Calculated degree of spin polarisation near the Fermi level, density of states near the Fermi level and net spin moment per atom of crystals that contain sulfur

This table brings together 13 crystals that contain sulfur and reports their degree of spin polarisation near the Fermi level, density of states near the Fermi level and net spin moment per atom, which we compute with PBEsol in GPAW 26.7.0. The calculations play no part in the mean atomic mass, which the formula already gives.

| crystal | structure | degree of spin polarisation (%) | DOS within 0.2 eV of the Fermi level (states/eV per atom) | net moment per atom (μB) | mean atomic mass (u) |
|---|---|---|---|---|---|
| VCrS4 | Cmmm | 17.13 | 0.68 | 0.335 | 38.53 |
| Y2Cr2S3O3 | P-4m2 | 92.23 | 0.36 | 0.588 | 42.60 |
| La2VMnS6 | Fm-3m | 57.68 | 0.65 | 0.508 | 57.61 |
| RbFeS2 | C2/c | 66.06 | 0.72 | 0.247 | 51.36 |
| Mn4CdP4S | I4/mmm | 39.26 | 0.65 | 1.171 | 48.81 |
| MnMoSeS | P3m1 | 9.76 | 0.74 | 0.436 | 65.48 |
| Ba2VSiS6 | P-3m1 | 97.26 | 0.37 | 0.100 | 54.60 |
| MnMoS3 | P2_1/m | 18.72 | 0.40 | 0.368 | 49.41 |
| Y2Ti2S3O3 | P-4m2 | 9.72 | 0.56 | 0.080 | 41.77 |
| Na5NiSN2 | P4/mmm | 98.87 | 0.51 | 0.111 | 25.97 |
| Co3PtGeS2 | R-3m | 0.84 | 0.85 | 0.373 | 72.66 |
| MnCu2PbS4 | I-42m | 73.63 | 0.34 | 0.383 | 64.68 |
| NiCu2SnS4 | I-4 | 14.12 | 0.70 | 0.076 | 54.09 |

At the top of the range in density of states near the Fermi level stands Co3PtGeS2 with 0.85 states/eV per atom. At the bottom stands MnCu2PbS4 with 0.34 states/eV per atom. Crystals with a higher degree of spin polarisation near the Fermi level tend to have a lower density of states near the Fermi level. RbFeS2 and Y2Ti2S3O3 run against this trend: RbFeS2 has the higher degree of spin polarisation near the Fermi level (66.06 % against 9.72 %), yet its density of states near the Fermi level is higher, 0.72 states/eV per atom against 0.56 states/eV per atom. Another pair runs against the tendency. Although Na5NiSN2 shows the higher degree of spin polarisation near the Fermi level (98.87 %, compared with 73.63 % for MnCu2PbS4), its density of states near the Fermi level of 0.51 states/eV per atom is higher than that of MnCu2PbS4 (0.34 states/eV per atom).